Here are 10 films with (001) faces with their work function and density of states near the Fermi level. Every value was computed with r2SCAN, and the runs were done in VASP 6.6.1. The geometries used here come from an earlier relaxation with PBEsol.

| crystal | crystal structure | film | work function (eV) | DOS within 0.2 eV of the Fermi level (states/eV per atom) |
|---|---|---|---|---|
| Li4RhH4(001) | I4/m | 8.1 Å | 2.99 | 0.16 |
| TiN(001) | rock salt | 6.3 Å | 2.77 | 0.39 |
| Al4Cu(001) | Immm | 7.0 Å | 4.13 | 0.40 |
| HfSi(001) | Pnma | 15.6 Å | 4.08 | 0.51 |
| Ta3SiGe5(001) | C2 | 20.1 Å | 4.40 | 0.53 |
| Ta3Si2Ge4(001) | C222 | 13.3 Å | 4.35 | 0.62 |
| Ta(001) | bcc | 4.9 Å | 3.74 | 0.71 |
| Zr2N(001) | rutile | 6.5 Å | 3.01 | 0.80 |
| NbWSi4(001) | I4_1/amd | 4.0 Å | 4.45 | 0.95 |
| Ru(001) | – | 9 Å, Ru at the surface | 4.84 | 1.41 |

Sorting the table by density of states near the Fermi level shows that the work function mostly increases along with it, in the sense that a higher density of states near the Fermi level tends to go with a larger work function. An exception to this trend shows up with Zr2N(001) and Al4Cu(001). Although Zr2N(001) has the higher density of states near the Fermi level of the two (0.80 states/eV per atom against 0.40 states/eV per atom), its work function is smaller, at 3.01 eV against 4.13 eV. At the top of the range, the density of states near the Fermi level of Ru(001) is highest, at 1.41 states/eV per atom. At the bottom sits Li4RhH4(001), with 0.16 states/eV per atom.